### Young's modulus, elastic constant C11 and formation energy across crystals that contain cadmium

For 15 crystals that contain cadmium, the table gives Young's modulus, elastic constant C11 and formation energy. Everything in it was computed with PBEsol in the unnamed code.

| crystal | Young's modulus (GPa) | C11 (GPa) | formation energy (eV/atom) |
|---|---|---|---|
| La2CdSiO6 (R-3) | 120.01 | 250 | −2.821 |
| Zn5CdO6 (P3m1) | 93.45 | 180 | −1.369 |
| Mg2ZnCdSe4 (I-42m) | 47.24 | 67 | −0.909 |
| CdCoO2 (R-3m) | 100.39 | 200 | −0.727 |
| Zn3Cd3Se2S4 (P3m1) | 59.33 | 92 | −0.669 |
| Cd4SeS3 (P3m1) | 46.13 | 83 | −0.620 |
| Zn2CdHgS4 (P3m1) | 61.66 | 93 | −0.591 |
| Cr2CdSe4 (spinel) | 69.06 | 99 | −0.504 |
| Mg2BeCd2Te5 (R3m) | 37.60 | 60 | −0.497 |
| InCd2AgSe4 (I-42m) | 40.80 | 65 | −0.468 |
| Cd5HgTe4Se2 (P3m1) | 36.90 | 63 | −0.386 |
| Ga2CdTe4 (I-4) | 43.88 | 44 | −0.327 |
| CdAg2GeSe4 (I-42m) | 41.01 | 68 | −0.256 |
| LiCd3 (Cu3Au type) | 45.25 | 62 | −0.163 |
| Cd2AsH (P4/mmm) | 37.18 | 84 | 0.185 |

Broadly, the crystals with a higher elastic constant C11 are the ones with a higher Young's modulus, though there are exceptions. Cd2AsH doesn't fit that tendency. Its elastic constant C11 is higher than that of LiCd3 (84 GPa against 62 GPa), yet its Young's modulus is lower (37.18 GPa against 45.25 GPa). The mean Young's modulus is 104.62 GPa among the 3 crystals that contain oxygen and 47.17 GPa among the remaining ones. At the top end for Young's modulus is La2CdSiO6 with 120.01 GPa. At the bottom is Cd5HgTe4Se2 with 36.90 GPa.